Here are 10 crystals of space group P2/m, and for each one we've got the mean nearest-neighbour distance and transverse speed of sound, computed with MACE-MPA-0+D3(BJ) using MACE 0.3.16.

| crystal | mean nearest-neighbour distance (Å) | transverse speed of sound (km/s) |
|---|---|---|
| Si3GeO8 | 1.798 | 6.33 |
| TiSi3O8 | 1.798 | 6.61 |
| ZrSi3O8 | 1.815 | 5.92 |
| Si3SnO8 | 1.820 | 5.69 |
| HfSi2GeO8 | 1.824 | 4.92 |
| TlCu7O4 | 1.911 | 1.27 |
| Mg4GeSnO8 | 1.985 | 4.39 |
| AlGa3InN5 | 2.114 | 4.05 |
| NaSbTeSe | 2.969 | 1.92 |
| LiInBi4Sb4Te14 | 3.018 | 1.60 |

Crystals with a higher transverse speed of sound mostly have a smaller mean nearest-neighbour distance. It doesn't hold for AlGa3InN5 compared with TlCu7O4. Its transverse speed of sound is higher (4.05 km/s against 1.27 km/s), yet its mean nearest-neighbour distance, at 2.114 Å, is larger than that of TlCu7O4, at 1.911 Å.